We calculated the transverse speed of sound, elastic constant C13 and bulk modulus of 16 crystals that contain silicon with MACE-MPA-0, running the calculations in MACE. The table gathers the results. Note the difference in origin: the mean atomic mass follows from the formula, not from the calculations.

<table>
<tr><th>crystal</th><th>structure</th><th>mean atomic mass (u)</th><th>transverse speed of sound (km/s)</th><th>C13 (GPa)</th><th>bulk modulus (GPa)</th></tr>
<tr><td>MgHfZnSiO6</td><td>R3</td><td>39</td><td>3.320</td><td>67</td><td>146.75</td></tr>
<tr><td>NbWSi4</td><td>P4/mmm</td><td>65</td><td>4.534</td><td>142</td><td>246.22</td></tr>
<tr><td>SiSn</td><td>R-3m</td><td>73</td><td>1.992</td><td>47</td><td>54.39</td></tr>
<tr><td>WSiC2</td><td>P-4m2</td><td>59</td><td>2.869</td><td>157</td><td>198.60</td></tr>
<tr><td>Co2PdIrSi8</td><td>P4/mmm</td><td>53</td><td>2.462</td><td>147</td><td>161.30</td></tr>
<tr><td>WMoSi4</td><td>P4/nmm</td><td>65</td><td>4.855</td><td>128</td><td>276.70</td></tr>
<tr><td>Si3Sn</td><td>P-4m2</td><td>51</td><td>3.010</td><td>59</td><td>74.15</td></tr>
<tr><td>Mn3Si</td><td>P6_3/mmc</td><td>48</td><td>2.080</td><td>82</td><td>154.02</td></tr>
<tr><td>Si7SnC8</td><td>P3m1</td><td>26</td><td>6.077</td><td>73</td><td>203.60</td></tr>
<tr><td>Ni2PtSi6</td><td>I4/mmm</td><td>53</td><td>2.270</td><td>128</td><td>148.63</td></tr>
<tr><td>Ti2NbSiC4</td><td>P3m1</td><td>33</td><td>3.460</td><td>106</td><td>153.42</td></tr>
<tr><td>TiNb3SiC3</td><td>P3m1</td><td>49</td><td>4.280</td><td>162</td><td>224.00</td></tr>
<tr><td>Si9Sn</td><td>R3m</td><td>37</td><td>3.741</td><td>45</td><td>79.40</td></tr>
<tr><td>LuNbSi2O8</td><td>I-4m2</td><td>38</td><td>3.975</td><td>132</td><td>198.27</td></tr>
<tr><td>HfSi4C5</td><td>I-4</td><td>35</td><td>4.047</td><td>158</td><td>189.38</td></tr>
<tr><td>NaCdSi</td><td>P4/nmm</td><td>54</td><td>1.951</td><td>27</td><td>32.52</td></tr>
</table>

As a rough rule, crystals with a higher bulk modulus also tend to have a higher transverse speed of sound. Co2PdIrSi8 and Si9Sn run against this tendency. Co2PdIrSi8 has the higher bulk modulus of the two (161.30 GPa and 79.40 GPa), while its transverse speed of sound is lower (2.462 km/s and 3.741 km/s). Group the crystals by whether they contain tungsten. The 3 that do have a mean bulk modulus of 240.51 GPa, the others one of 139.99 GPa. The highest bulk modulus belongs to WMoSi4 (276.70 GPa), the lowest to NaCdSi (32.52 GPa).